### Calculated band gaps of crystals of two elements

The table lists the band gaps of 7 crystals of two elements, calculated with r2SCAN+rVV10 in the unnamed plane-wave code. Mean atomic masses are taken from the formulas, not from the calculations.

| crystal | structure | band gap (eV) | mean atomic mass (u) |
|---|---|---|---|
| Rb2S | antifluorite | 2.28 | 67.7 |
| SrTe | CsCl type | 0.84 | 107.6 |
| In2Se3 | P-3m1 | 0.29 | 93.3 |
| MgSe | P6_3mc | 3.33 | 51.6 |
| LaN | P4/nmm | 1.71 | 76.5 |
| Rh2O3 | R-3c | 0.99 | 50.8 |
| ZnS | P3m1 | 2.73 | 48.7 |

Band gap and mean atomic mass tend to move in opposite directions, a larger band gap mostly paired with a lower mean atomic mass. Compare Rb2S with Rh2O3: band gap 2.28 eV against 0.99 eV, mean atomic mass 67.7 u against 50.8 u. The band gap of Rb2S is larger, and still its mean atomic mass is higher.